Calculations with PBEsol in VASP yield the density, mean nearest-neighbour distance and density of states near the Fermi level of the 7 crystals of space group R3m in the table.

```
crystal      density (g/cm³)  mean nearest-neighbour distance (Å)  DOS within 0.2 eV of the Fermi level (states/eV per atom)
Zr2Ta3Si2C3              9.7                                 2.31                                                        0.5
Ni2Cu3AgSn2              9.6                                 2.57                                                        0.4
AlNi2AuSb2               9.2                                 2.54                                                        0.4
AlCdAuO4                 7.7                                 2.00                                                        0.3
HfTi3C3N                 7.5                                 2.16                                                        0.2
AlIn3BiAs3               5.8                                 2.63                                                        0.1
Li2AlCuAs2               4.2                                 2.44                                                        0.1
```

In the table, the highest density belongs to Zr2Ta3Si2C3 (9.7 g/cm³) and the lowest density to Li2AlCuAs2 (4.2 g/cm³). Crystals with a higher density of states near the Fermi level tend to have a higher density as well. A mean density of 6.7 g/cm³ holds for the 4 crystals that contain aluminium, and one of 8.9 g/cm³ for the others.